This table gives density of states near the Fermi level, outward shift of the neighbours and maximum shift of a host atom for 10 point defects in crystals that contain nitrogen, all values calculated with PBE in Quantum ESPRESSO 7.5.

```
crystal  crystal structure                                                                       defect  DOS within 0.4 eV of the Fermi level (states/eV per atom)  mean outward shift of neighbours (Å)  max. shift of a host atom (Å)
WMoN2             P6_3/mmc                                                  W vacancy, cell of 31 atoms                                                      0.356                                  0.03                          0.201
TaWCN                 Pmm2                                                 Ta vacancy, cell of 31 atoms                                                      0.210                                  0.10                          0.143
ZrTi7N4               Amm2                                   Ti vacancy (site 3 of 4), cell of 23 atoms                                                      0.649                                  0.07                          0.100
VMoN2                P-3m1                                                  N vacancy, cell of 35 atoms                                                      0.485                                  0.05                          0.089
ZrTi2N3              P-3m1                                          Zr-on-Ti antisite, cell of 24 atoms                                                      0.378                                  0.06                          0.062
ZrN              rock salt                                                  N vacancy, cell of 31 atoms                                                      0.362                                  0.05                          0.046
ZrHf3N4             I4/mmm                          N vacancy (next to 4 Hf and 2 Zr), cell of 31 atoms                                                      0.321                                  0.02                          0.042
NbMoCN                P3m1                                          Mo-on-Nb antisite, cell of 36 atoms                                                      0.350                                 -0.03                          0.035
Zr4CN3                R-3m                                            N-on-C antisite, cell of 32 atoms                                                      0.290                                  0.01                          0.021
Hf3CN2               P-3m1  C-on-N antisite, +0.8% biaxial strain in the (0001) plane, cell of 24 atoms                                                      0.255                                 -0.02                          0.021
```

The outward shift of the neighbours broadly follows the maximum shift of a host atom: crystals whose maximum shift of a host atom is larger mostly have a larger outward shift of the neighbours. Although the maximum shift of a host atom of the W vacancy in WMoN2 is larger than that of the Zr-on-Ti antisite in ZrTi2N3 (0.201 Å against 0.062 Å), its outward shift of the neighbours is smaller (0.03 Å against 0.06 Å). The largest outward shift of the neighbours, 0.10 Å, belongs to the Ta vacancy in TaWCN, the smallest, -0.03 Å, to the Mo-on-Nb antisite in NbMoCN.